GPAW 26.7.0 was used with PBEsol to calculate the formation energy and maximum atomic spin moment of the 9 crystals that contain silver tabulated below. The mean atomic mass is not a calculated result. It follows directly from the chemical formula.

```
crystal       structure  mean atomic mass (u)  formation energy (eV/atom)  max. spin moment of an atom (μB)
LuCo3Ag2         P6/mmm                  94.6                        0.12                             1.520
Co3CuAg2Sn2        Pmm2                  86.7                        0.18                             1.190
CoCuAgPd           P3m1                  84.2                        0.28                             1.831
CoCu2Ag3Sn2         R3m                  93.4                        0.18                             1.292
CoAg3        Cu3Au type                  95.6                        0.38                             1.601
FeAg3              Pmm2                  94.9                        0.29                             2.857
MnAgF4            P-43m                  39.8                       −1.57                             3.648
NiAgRh6           P-6m2                  98.0                        0.21                             0.958
Co3Cu2AgSn2        Pmm2                  81.1                        0.10                             1.254
```

On the whole, mean atomic mass and formation energy rise together: where the mean atomic mass is higher, the formation energy tends to be higher as well. The trend does not hold for LuCo3Ag2 and CoCuAgPd. Although LuCo3Ag2 has the higher mean atomic mass of the two (94.6 u versus 84.2 u), its formation energy of 0.12 eV/atom is lower than that of CoCuAgPd (0.28 eV/atom). Splitting the table, the 6 crystals that contain cobalt average 0.21 eV/atom in formation energy, and the remainder −0.36 eV/atom. These calculations do not show whether all of these crystals can be made, and some of them exist only on paper.